Collected below are the electron affinity and effective electron mass of 10 sheets that contain tellurium, obtained from LDA calculations carried out with SIESTA 5.4.2.

| crystal | form | electron affinity (eV) | electron mass (mₑ) |
|---|---|---|---|
| BaIn2Te4 | single layer | 5.24 | 0.3 |
| Bi2TeSe2 | single layer | 5.02 | 0.1 |
| Sc2TeSe2 | single layer | 4.81 | 0.7 |
| BaBi2Te4 | single layer | 4.67 | 0.1 |
| BaSb2Te4 | single layer | 4.63 | 0.1 |
| Bi2Te3 | 2 layers | 4.62 | 0.1 |
| In4Te2SeS | 2 layers | 4.55 | 0.2 |
| GeSnBi4Te8 | single layer | 4.47 | 0.1 |
| MoTe4Br | single layer | 4.40 | 0.3 |
| WTe2 | 2 layers | 3.88 | 0.4 |

The effective electron mass gives little indication of the electron affinity here. The electron affinity ranges from 3.88 eV for WTe2 to 5.24 eV for BaIn2Te4.